# Computed band gaps for a set of crystals of four elements

Using GPAW at the RPBE+D3 level, the band gaps were computed for 11 crystals of four elements, and the table below reports them. The structures used here were relaxed beforehand with PBE, a separate method from the one used for the properties. The mean atomic mass listed here is derived from the formula, not computed by the workflow.

```
crystal	structure	band gap (eV)	mean atomic mass (u)
SiGe2SnO8	P1	3.09	35.00
Al2GaInO6	R3	3.08	33.45
Al2GaAsP2	Imm2	1.61	43.43
Al2GaAs2P	Imm2	1.58	50.75
Al3GaAs2P2	Pmm2	1.36	45.31
KBa2AsBr2	P-6m2	1.36	91.41
Al3InAs2P2	Pmm2	1.28	50.94
Al3Ga3Sb2As4	Cm	0.58	69.44
AlGa2In2As5	Cm	0.20	77.07
La2GaAgAu4	R-3m	0.00	155.41
MgCuPI	P4/mmm	0.00	61.43
```

Comparing the columns shows that a smaller band gap mostly accompanies a higher mean atomic mass, even if the pattern has exceptions. The tendency does not hold for KBa2AsBr2 and MgCuPI. Here the crystal with the higher mean atomic mass is KBa2AsBr2 (91.41 u against 61.43 u), but the band gap of KBa2AsBr2 (1.36 eV) is larger than that of MgCuPI (0.00 eV).